### Computed degree of spin polarisation near the Fermi level, lattice parameter c, mean nearest-neighbour distance and net spin moment per atom for crystals of the NiAs type

The table below lists the degree of spin polarisation near the Fermi level, lattice parameter c, mean nearest-neighbour distance and net spin moment per atom of 9 crystals of the NiAs type, all calculated with PBEsol in VASP 6.6.1.

```
crystal  degree of spin polarisation (%)    c (Å)  mean nearest-neighbour distance (Å)  net moment per atom (μB)
FeAs                               33.54   4.8442                                2.400                      0.43
CoPd                               73.98   8.4100                                2.599                      1.11
CoNi                               69.85   8.0128                                2.446                      1.15
SmY                                65.33  11.6171                                3.560                      3.32
MnP                                10.99   5.4358                                2.285                      0.56
GdAs                               86.75   7.1193                                2.944                      3.50
FeS                                11.60   5.0225                                2.276                      0.08
GdN                                99.07   6.0005                                2.480                      3.50
CoPt                               64.81   8.4342                                2.614                      1.09
```

The highest degree of spin polarisation near the Fermi level in the table belongs to GdN (99.07 %), the lowest to MnP (10.99 %). The net spin moment per atom and the degree of spin polarisation near the Fermi level go roughly hand in hand: a larger net spin moment per atom usually comes with a higher degree of spin polarisation near the Fermi level. SmY and CoPd go against this trend. SmY has the larger net spin moment per atom of the two (3.32 μB against 1.11 μB), yet its degree of spin polarisation near the Fermi level, 65.33 %, is lower than that of CoPd, 73.98 %. Only one element differs between the members of the series CoNi 69.85 %, CoPd 73.98 %, CoPt 64.81 %, moving down a group, and the degree of spin polarisation near the Fermi level goes up at some steps and down at others.